Mean nearest-neighbour distance and formation energy for a set of crystals that contain mercury

The table below lists the mean nearest-neighbour distance and formation energy of 10 crystals that contain mercury, calculated with MACE-MPA-0+D3(BJ) in MACE.

| crystal | structure | mean nearest-neighbour distance (Å) | formation energy (eV/atom) |
|---|---|---|---|
| K2HgO2 | I4/mmm | 2.264 | -1.253 |
| Hg2TeO3 | Pma2 | 2.011 | -0.770 |
| Zn5HgS6 | Pm | 2.345 | -0.746 |
| Zn2CdHgSe2S2 | Pm | 2.432 | -0.561 |
| Cd4HgSe5 | P3m1 | 2.660 | -0.503 |
| CdHgS2 | Ima2 | 2.549 | -0.441 |
| Al2HgTe4 | I-4 | 2.665 | -0.318 |
| CdHgTeSe | R3m | 2.721 | -0.306 |
| Zn3Hg3Te5Se | P3m1 | 2.676 | -0.234 |
| MgHgPb2As4 | I-4 | 2.637 | 0.094 |

CdHgTeSe shows the largest mean nearest-neighbour distance in the table (2.721 Å), while the smallest belongs to Hg2TeO3 (2.011 Å). Where the formation energy is higher, the mean nearest-neighbour distance is mostly larger as well. MgHgPb2As4 goes against this trend. Its formation energy is higher than that of Al2HgTe4, 0.094 eV/atom against -0.318 eV/atom. Yet its mean nearest-neighbour distance is smaller, 2.637 Å against 2.665 Å.